Formation energy and volume per atom of crystals of four elements

We calculated the formation energy and volume per atom of 14 crystals of four elements with PBEsol, using SIESTA. The table collects the results. The column with the mean atomic mass needs no calculation. The formula fixes it.

| crystal | structure | formation energy (eV/atom) | mean atomic mass (u) | volume per atom (Å³) |
|---|---|---|---|---|
| Zn4Hg4Te5S3 | P3m1 | −0.27 | 112.38 | 28.2 |
| Ba2PbBiS6 | C2/m | −0.97 | 88.32 | 28.0 |
| Pb4Bi2PN | Amm2 | 0.22 | 161.47 | 26.7 |
| Ga4InSb3P2 | R3m | −0.16 | 82.09 | 26.6 |
| GaAuSnS4 | I-4 | −0.39 | 73.38 | 22.9 |
| Bi4PIO4 | C2/m | −0.90 | 105.78 | 19.6 |
| TaNbS2F4 | P4/mmm | −2.13 | 51.75 | 19.2 |
| Cs2IBrO6 | Cm | −1.02 | 56.86 | 18.6 |
| Ga3InAs2N2 | Fmm2 | −0.15 | 62.73 | 17.8 |
| CoNi2PdSi8 | Cm | −0.42 | 42.28 | 13.6 |
| ZrHf3CN3 | I4mm | −1.95 | 85.09 | 11.8 |
| K2LiFeH6 | P4/mmm | −0.12 | 14.70 | 11.3 |
| Mg2Co3Ni3C2 | P4mm | −0.12 | 42.55 | 10.6 |
| LuAl2InO6 | P4/mmm | −2.60 | 43.97 | 9.9 |

- The volume per atom ranges from 9.9 Å³ for LuAl2InO6 up to 28.2 Å³ for Zn4Hg4Te5S3.
- Crystals with a larger volume per atom mostly have a higher mean atomic mass too.
- Compare TaNbS2F4 and ZrHf3CN3. The volume per atom of TaNbS2F4 is larger, 19.2 Å³ against 11.8 Å³, but its mean atomic mass is lower: 51.75 u against 85.09 u.
- The same thing happens with Ga4InSb3P2 and Bi4PIO4. The volume per atom of Ga4InSb3P2 is larger (26.6 Å³ against 19.6 Å³), but its mean atomic mass, 82.09 u, is lower than that of Bi4PIO4, which is 105.78 u.
- Pb4Bi2PN (volume per atom 26.7 Å³) and Ga4InSb3P2 (volume per atom 26.6 Å³) are nearly level in volume per atom. In mean atomic mass they differ clearly, 161.47 u against 82.09 u.